**Table of defect formation energy, outward shift of the neighbours and maximum shift of a host atom for arsenic vacancies**

The defect formation energy, outward shift of the neighbours and maximum shift of a host atom shown for these 15 arsenic vacancies come from r2SCAN calculations run in VASP.

| crystal | crystal structure | defect | defect formation energy (eV) | mean outward shift of neighbours (Å) | max. shift of a host atom (Å) |
|---|---|---|---|---|---|
| BiAs | R3m | As vacancy, cell of 31 atoms | 1.53 | −0.152 | 0.153 |
| CaAgAs | P-62m | As vacancy (next to 6 Ag and 3 Ca), cell of 26 atoms | 2.55 | −0.116 | 0.154 |
| TaAs2 | C2/m | As vacancy (5-fold site), cell of 35 atoms | 3.05 | 0.052 | 0.155 |
| In4AsPN2 | I-42m | As vacancy, cell of 31 atoms | 1.63 | −0.217 | 0.240 |
| CaBe2As2 | P-3m1 | As vacancy, cell of 44 atoms | 4.18 | 0.038 | 0.250 |
| InAs | zinc blende | As vacancy, cell of 31 atoms | 2.33 | −0.265 | 0.265 |
| Al3In3SbAs5 | P3m1 | As vacancy (site 3 of 5), cell of 35 atoms | 3.04 | −0.302 | 0.399 |
| ZnGeAs2 | I-42d | As vacancy, cell of 31 atoms | 2.20 | 0.040 | 0.415 |
| Ga3Sb2As | I-4m2 | As vacancy, cell of 29 atoms | 3.59 | −0.315 | 0.471 |
| Ga5InAs6 | Cm | As vacancy (site 4 of 6), cell of 23 atoms | 3.53 | −0.061 | 0.489 |
| Ga3AlAs4 | P3m1 | As vacancy (site 1 of 4), cell of 31 atoms | 4.19 | −0.150 | 0.514 |
| GaInAs2 | Cm | As vacancy (site 6 of 6), cell of 23 atoms | 2.37 | −0.277 | 0.529 |
| Al2GaAs3 | P3m1 | As vacancy (next to 3 Al and 1 Ga), cell of 23 atoms | 4.24 | −0.159 | 0.575 |
| In6As5P | Cm | As vacancy (site 2 of 5), cell of 23 atoms | 2.78 | −0.149 | 0.590 |
| AlIn7Sb2As6 | Pm | As vacancy (site 6 of 6), cell of 31 atoms | 2.64 | −0.113 | 0.654 |

No clear link between the maximum shift of a host atom and the outward shift of the neighbours appears in these data. The defects are neutral, and their energies are for atoms exchanged with the pure elements.